Calculated effective hole mass, minimum direct gap and effective electron mass of crystals of space group P3m1

The table below lists the effective hole mass, minimum direct gap and effective electron mass of 9 crystals of space group P3m1, all calculated with PBE+D3 in GPAW 26.7.0. The atomic positions and cell shapes come from an earlier relaxation with PBE+D3(BJ).

| crystal | hole mass (mₑ) | minimum direct gap (eV) | electron mass (mₑ) |
|---|---|---|---|
| Ga2TeSe | 0.12 | 0.325 | 0.1 |
| Ga3InTeSe3 | 0.13 | 0.381 | 0.1 |
| GaIn3Se3S | 0.15 | 0.394 | 0.1 |
| Ga4TeSe3 | 0.15 | 0.455 | 0.1 |
| Ga3InSe4 | 0.17 | 0.559 | 0.1 |
| Ga3InSe3S | 0.24 | 0.692 | 0.1 |
| Ga4In4Se5S3 | 0.25 | 0.604 | 0.1 |
| Ag3AuI4 | 0.69 | 1.008 | 0.2 |
| Ag4I3Cl | 0.68 | 1.115 | 0.2 |

On the whole, the effective hole mass is larger where the minimum direct gap is larger, although this is a tendency and not a strict rule. Ga3InSe3S and Ga4In4Se5S3 go against the tendency. Although the minimum direct gap of Ga3InSe3S is larger (0.692 eV versus 0.604 eV), its effective hole mass is smaller than that of Ga4In4Se5S3 (0.24 mₑ versus 0.25 mₑ). The effective hole mass ranges from 0.12 mₑ for Ga2TeSe up to 0.69 mₑ for Ag3AuI4.